**Density of states near the Fermi level and Fermi velocity across crystals that contain platinum**

What follows are the calculated density of states near the Fermi level and Fermi velocity of 15 crystals that contain platinum. The method was PW91, and the program was FLEUR. These calculations start from structures relaxed with PBEsol. The calculations did not produce the mean atomic mass. It follows from the formula of each crystal.

\begin{tabular}{lrrr}
\hline
crystal & mean atomic mass (u) & DOS within 0.2 eV of the Fermi level (states/eV per atom) & mean Fermi velocity (×10⁵ m/s) \\
\hline
Mg2AgPt (P4/mmm) & 87.89 & 0.358 & 7.8 \\
PdPt2 (P-3m1) & 165.53 & 1.766 & 3.6 \\
LaPt2Si (R-3m) & 139.29 & 0.446 & 6.2 \\
Al2CuPt (P2/m) & 78.15 & 0.324 & 7.4 \\
VPt3 (I4/mmm) & 159.05 & 0.910 & 3.2 \\
PtMo (WC type) & 145.52 & 0.755 & 5.7 \\
Fe2PdPt (Pmmm) & 103.30 & 0.633 & 4.5 \\
ScPt3 (Cu3Au type) & 157.55 & 0.672 & 3.9 \\
Ag3Pt (Cmmm) & 129.67 & 0.322 & 10.0 \\
Al2Pt (antifluorite) & 83.01 & 0.393 & 9.9 \\
PtSb (NiAs type) & 158.42 & 0.458 & 7.6 \\
AlCuPt2 (P3m1) & 120.17 & 0.370 & 6.2 \\
FePt (P4/mmm) & 125.46 & 0.630 & 5.3 \\
FePt (CsCl type) & 125.46 & 1.286 & 3.3 \\
AuPt (R-3m) & 196.03 & 0.571 & 6.7 \\
\hline
\end{tabular}

In most cases, the crystals with the higher density of states near the Fermi level show the lower Fermi velocity. The tendency does not hold for Al2Pt and Al2CuPt. Of the two, Al2Pt has the higher density of states near the Fermi level, at 0.393 states/eV per atom compared with 0.324 states/eV per atom. But its Fermi velocity of 9.9 ×10⁵ m/s is higher than the 7.4 ×10⁵ m/s of Al2CuPt. Crystals that contain aluminium number 3 here. They have a mean Fermi velocity of 7.8 ×10⁵ m/s, while the others have one of 5.7 ×10⁵ m/s. Of all the crystals here, Ag3Pt has the highest Fermi velocity, at 10.0 ×10⁵ m/s. VPt3 has the lowest, at 3.2 ×10⁵ m/s.